We report the change in volume per atom and distance to the site's neighbours of 19 point defects in crystals that contain mercury. The values were obtained from MACE-MPA-0 calculations in MACE.

| crystal | crystal structure | defect | change in volume (%) | mean distance to neighbours (Å) |
|---|---|---|---|---|
| MgHgSe2 | P6_3mc | Te-doped, cell of 32 atoms | 1.5 | 2.7898 |
| CdHgS2 | R3m | P-doped, cell of 28 atoms | 0.2 | 2.4944 |
| MgCdHgTe3 | P3m1 | 16.7% Cu | −1.7 | 2.6389 |
| HgCdSe2 | Pmn2_1 | 25% Bi | 4.3 | 2.9266 |
| ZnCdHgS3 | Cm | Se-doped, cell of 36 atoms | 0.7 | 2.6487 |
| Cr2HgS4 | spinel | Ga-doped, cell of 28 atoms | −1.3 | 2.3799 |
| Ac4LiHgGe2 | R-3m | 25% Ba | 1.4 | 3.4254 |
| Zn3Cd2Hg3S8 | P3m1 | 11.1% Au | 0.7 | 2.5431 |
| Zn2Cd2HgS5 | R3m | Ag-doped, cell of 40 atoms | 1.0 | 2.5645 |
| CdHg6Te5Se2 | R3m | 20% Sb | −0.6 | 2.8289 |
| ZnCdHgTe3 | P3m1 | Ga-doped, cell of 24 atoms | −0.9 | 2.7296 |
| HgPd | P4/mmm | Ga-doped, cell of 32 atoms | −0.7 | 2.8727 |
| Ag2HgSnSe2S2 | C2 | As-doped, cell of 32 atoms | 0.6 | 2.5776 |
| CdHg3Te4 | P-43m | 12.5% As | −3.5 | 2.6438 |
| ZnHg2Te3 | Cm | Sb-doped, cell of 24 atoms | −0.3 | 2.7586 |
| Cd5HgTe5S | P3m1 | P-doped, cell of 36 atoms | −2.0 | 2.5438 |
| ZnHgSiS4 | I-4 | Ge-doped, cell of 56 atoms | 0.4 | 2.2357 |
| Mg5Hg3 | P6_3/mcm | Zn-doped, cell of 32 atoms | −0.9 | 3.0187 |
| TiHgN2 | P3m1 | Si-doped, cell of 36 atoms | 2.8 | 2.5369 |

- Across the table, the change in volume per atom spans from −3.5 % for CdHg3Te4 with 12.5% As up to 4.3 % for HgCdSe2 with 25% Bi.
- In this table, the change in volume per atom and the distance to the site's neighbours show no clear relation.
- The 6 crystals that contain tellurium have a mean change in volume per atom of −1.5 %, compared with 0.8 % for the others.